This table covers 7 films that contain hafnium. For each crystal it gives the ionisation energy and minimum direct gap. The values come from calculations with PBE, run in VASP.

```
crystal         crystal structure                     film  ionisation energy (eV)  minimum direct gap (eV)
HfReTe2S2(110)               Imm2                   10.5 Å                     4.6                    0.181
ZrHfS4(100)                 I-4m2                    5.1 Å                     6.3                    1.591
HfWO4(100)                    P-1                    5.0 Å                     3.5                    0.389
HfO2(001)                  rutile                    4.9 Å                     4.8                    2.527
ZrHfSeO3(010)                   –  10 Å, Se at the surface                     6.4                    2.187
HfTiO4(100)                 I-4m2                    3.9 Å                     7.2                    3.927
HfSnO4(100)               P-42_1m                    7.3 Å                     7.7                    2.273
```

No crystal in the table has a minimum direct gap above that of HfTiO4(100), which is 3.927 eV. None has a minimum direct gap below that of HfReTe2S2(110), which is 0.181 eV. The table shows a tendency. The minimum direct gap mostly grows with the ionisation energy. ZrHfSeO3(010) and HfO2(001) form an exception. ZrHfSeO3(010) has the higher ionisation energy of the two, with 6.4 eV against 4.8 eV. Its minimum direct gap, however, is smaller, with 2.187 eV against 2.527 eV.